The ionisation energy, electron affinity and band gap given here for 10 films that contain oxygen were obtained by calculation, using r2SCAN as implemented in VASP 6.6.1. The calculations use structures that had first been relaxed with PBEsol.

| crystal | crystal structure | film | ionisation energy (eV) | electron affinity (eV) | band gap (eV) |
|---|---|---|---|---|---|
| TiVO4(100) | Cmmm | 6.4 Å | 6.156 | 5.6 | 0.56 |
| SrO(110) | rock salt | 5.4 Å | 2.897 | 1.4 | 1.46 |
| KLaTiO4(100) | P4/nmm | 7.6 Å | 4.789 | 1.4 | 3.34 |
| Si2N2O(010) | Cmc2_1 | 8.3 Å | 6.813 | 3.3 | 3.53 |
| ZrSiO4(100) | I-4m2 | 5.6 Å | 6.117 | 2.4 | 3.71 |
| La2O3(0001) | P-3m1 | 6.0 Å | 5.792 | 1.3 | 4.46 |
| MgGeO3(0001) | R-3 | 18.3 Å | 6.127 | 1.6 | 4.54 |
| HfO2(100) | – | 8 Å, O at the surface | 7.492 | 2.9 | 4.55 |
| Lu2Si2O7(110) | C2/m | 10.6 Å | 6.932 | 2.2 | 4.71 |
| Lu2O3(0001) | P-3m1 | 11.3 Å | 6.989 | 2.3 | 4.74 |

As a general tendency, the ionisation energy is higher where the band gap is larger. Not every pair follows the trend. La2O3(0001), whose band gap is larger than that of TiVO4(100) (4.46 eV versus 0.56 eV), has an ionisation energy of 5.792 eV, which is lower than the 6.156 eV found for TiVO4(100).